This table holds calculated density of states near the Fermi level, distance to the site's neighbours and change in volume per atom for 7 point defects in crystals that contain niobium. The method is LDA, and the program is Quantum ESPRESSO.

```
crystal    crystal structure                      defect  DOS within 0.4 eV of the Fermi level (states/eV per atom)  mean distance to neighbours (Å)  change in volume (%)
BaNbO3              P6_3/mmc  Cs-doped, cell of 30 atoms                                                      0.242                             2.95                   1.4
TiNbSi4                 F222                      25% Zr                                                      0.270                             2.86                   2.1
TiNbPb2O6             P4/mmm  Ta-doped, cell of 40 atoms                                                      0.282                             1.98                   1.1
NbSi2                 P6_422                    16.7% As                                                      0.305                             2.85                   1.7
NbAlRu2               P4/mmm                    12.5% Ga                                                      0.323                             2.62                   0.1
TaNbN2                  Pmm2                       25% C                                                      0.327                             2.20                   1.2
Nb3Te                  Pm-3n                      25% Se                                                      0.542                             2.86                  -1.9
```

Crystals with a higher density of states near the Fermi level mostly have a smaller change in volume per atom. TiNbSi4 with 25% Zr and Cs-doped BaNbO3 break the pattern. The density of states near the Fermi level of TiNbSi4 with 25% Zr is higher (0.270 states/eV per atom against 0.242 states/eV per atom), but its change in volume per atom is larger (2.1 % against 1.4 %). The highest density of states near the Fermi level belongs to Nb3Te with 25% Se (0.542 states/eV per atom), the lowest to Cs-doped BaNbO3 (0.242 states/eV per atom).